Density and Poisson's ratio of crystals that contain indium

For 10 crystals that contain indium, the table gives the density and Poisson's ratio as calculated with PBE. The calculations were run in the unnamed code.

```
crystal     structure  density (g/cm³)  Poisson's ratio
Ga3InN4         P-43m            6.183            0.271
Ga3InAs2P2       Fmm2            4.721            0.242
GaInN2           R-3m            7.762            0.354
In2AsP           P3m1            4.974            0.282
In2CuAgSe4        I-4            5.486            0.342
AlInAsP          P3m1            4.136            0.274
Al2InN3        Cmc2_1            4.796            0.262
Al5InN6          P31m            4.048            0.253
AlIn5N6          P31m            6.321            0.299
Al3GaIn2P6       P3m1            3.462            0.267
```

- On the whole, the density tends to be higher where the Poisson's ratio is higher.
- Compare Al3GaIn2P6 and Ga3InAs2P2: the Poisson's ratio is higher for Al3GaIn2P6 (0.267, against 0.242), but the density is lower (3.462 g/cm³, against 4.721 g/cm³).
- A further case is In2AsP compared with Ga3InN4. Their Poisson's ratio values are 0.282 and 0.271, so the higher Poisson's ratio belongs to In2AsP, while their density values are 4.974 g/cm³ and 6.183 g/cm³, which means the density of In2AsP is lower.
- Of all the crystals here, GaInN2 has the highest Poisson's ratio (0.354), while Ga3InAs2P2 has the lowest (0.242).
- Although Ga3InN4 and AlInAsP are close in Poisson's ratio (0.271 against 0.274), their densities are well apart, at 6.183 g/cm³ and 4.136 g/cm³.